# Calculated band gaps of crystals that contain indium

Here are the band gaps of 8 crystals that contain indium, as obtained from r2SCAN+D3(BJ) calculations with VASP 6.6.1. All geometries come from an earlier relaxation with LDA. The mean atomic mass follows from the formula alone and was not computed.

| crystal | structure | band gap (eV) | mean atomic mass (u) |
|---|---|---|---|
| AlIn6Sb7 | I-4m2 | 0.536 | 112.0 |
| La2GaInAg4 | R-3m | 0.000 | 111.7 |
| InAuO | Cmme | 0.000 | 109.3 |
| Ga3In2BSb6 | P3m1 | 0.000 | 98.3 |
| AlIn6As7 | I-4m2 | 0.556 | 88.6 |
| AlIn6P7 | I-4m2 | 1.530 | 66.6 |
| InCuO | Cmme | 0.000 | 64.8 |
| AlIn6N7 | I-4m2 | 0.343 | 58.1 |

Along AlIn6N7 0.343 eV, AlIn6P7 1.530 eV, AlIn6As7 0.556 eV, AlIn6Sb7 0.536 eV, with a single element swapped down the group, the band gap does not change steadily in either direction. In this table the mean atomic mass and the band gap show no clear relation. Split the table into the 4 crystals that contain aluminium and the others: the mean band gap is 0.741 eV for the first group and 0.000 eV for the second.